# Ionisation energy, minimum direct gap and mean nearest-neighbour distance of films with (11-20) faces

This table covers 8 films with (11-20) faces. It gives their ionisation energy, minimum direct gap and mean nearest-neighbour distance, calculated with PBE. The program was VASP 6.6.1.

```
crystal            crystal structure    film  ionisation energy (eV)  minimum direct gap (eV)  mean nearest-neighbour distance (Å)
Li2TaNbO6(11-20)                 R-3  10.4 Å                     6.8                      3.2                               1.9049
Zn5Te2Se2S(11-20)                R3m   8.3 Å                     5.5                      1.7                               2.4409
ZnSiSb2(11-20)                  P3m1   4.3 Å                     5.1                      0.9                               2.5387
InAuTe2(11-20)                  P3m1   6.9 Å                     5.1                      0.9                               2.7574
InCuO2(11-20)                   R-3m   8.4 Å                     4.6                      0.2                               1.9219
LiAlO2(11-20)                   R-3m   9.8 Å                     5.8                      3.5                               1.9004
Zn5Te3Se2(11-20)                 R3m   8.5 Å                     5.4                      1.7                               2.5315
K4NaCl5(11-20)                  R-3m   4.4 Å                     6.1                      4.5                               2.8984
```

The highest ionisation energy belongs to Li2TaNbO6(11-20), at 6.8 eV. The lowest ionisation energy belongs to InCuO2(11-20), at 4.6 eV. As a rule, the minimum direct gap is larger where the ionisation energy is higher. The rule is not strict. Compare Li2TaNbO6(11-20) and LiAlO2(11-20). The ionisation energy of Li2TaNbO6(11-20) is higher: 6.8 eV against 5.8 eV. But its minimum direct gap is smaller: 3.2 eV against 3.5 eV.